The following table gives heat capacity at 300 K and shear modulus for 18 crystals that contain platinum. These are calculated values, obtained with Quantum ESPRESSO 7.5 at the PBEsol level.

| crystal | structure | isobaric heat capacity at 300 K (J/(K·mol of atoms)) | shear modulus (GPa) |
|---|---|---|---|
| TiPtSi | half-Heusler | 22.38 | 74 |
| Li2GaPt | F-43m | 22.45 | 36 |
| ZrPtSi | Pnma | 22.80 | 111 |
| LiPt3 | Cu3Au type | 23.53 | 100 |
| ScPtSb | half-Heusler | 23.89 | 59 |
| AlPt5P | P4/mmm | 24.17 | 85 |
| PtMo | Pmma | 24.35 | 158 |
| YPtSb | half-Heusler | 24.39 | 53 |
| VPt2 | Immm | 24.49 | 134 |
| ScPt3 | Cu3Au type | 24.57 | 110 |
| PtW | Pmma | 24.64 | 166 |
| PtWMo2 | P4/mmm | 24.68 | 131 |
| PtSn | NiAs type | 24.86 | 48 |
| K2Pt | antifluorite | 25.20 | 8 |
| Sc3Au2Pt | P-3m1 | 25.24 | 42 |
| AgPt | P4/mmm | 25.30 | 51 |
| PtIr | P4/mmm | 25.39 | 142 |
| AuPt | P4/mmm | 25.55 | 43 |

PtW shows the highest shear modulus in the table, at 166 GPa, whilst K2Pt shows the lowest, at 8 GPa. Comparing shear modulus with heat capacity at 300 K across the table shows no obvious pattern.